The values in the table below are the transverse speed of sound, elastic constant C44 and formation energy of 9 crystals of space group P4/mmm, calculated with PET-OMat-S using UPET. I included the mean atomic mass, though it comes from the formula alone and not from the calculations.

\begin{tabular}{lrrrr}
\hline
crystal & transverse speed of sound (km/s) & mean atomic mass (u) & C44 (GPa) & formation energy (eV/atom) \\
\hline
TaAl2Ru3 & 3.3 & 89.7 & 99 & -0.656 \\
Lu2Ga8Cu & 2.0 & 88.3 & 35 & -0.372 \\
NaHgCl2 & 1.0 & 73.6 & 7 & -1.146 \\
AlFeNi2 & 3.2 & 50.1 & 126 & -0.312 \\
ZnNi & 2.7 & 62.0 & 106 & -0.254 \\
Al3Ni12Hg & 2.9 & 61.6 & 101 & -0.262 \\
Mn2Al3Co & 4.1 & 41.6 & 125 & -0.394 \\
YPbBi2 & 1.2 & 178.5 & 18 & -0.339 \\
FeNi2Pd & 3.0 & 69.9 & 118 & -0.061 \\
\hline
\end{tabular}

Of all the crystals in the table, AlFeNi2 has the highest elastic constant C44, at 126 GPa, while NaHgCl2 has the lowest, at 7 GPa. The elastic constant C44 and the mean atomic mass broadly run against each other here, so that a higher elastic constant C44 usually comes with a lower mean atomic mass. TaAl2Ru3 and NaHgCl2 go against the trend. With an elastic constant C44 of 99 GPa, TaAl2Ru3 lies above NaHgCl2 at 7 GPa, while its mean atomic mass is higher, at 89.7 u against 73.6 u. Averaged over the 4 crystals that contain nickel, the elastic constant C44 is 113 GPa, compared with 57 GPa for the rest.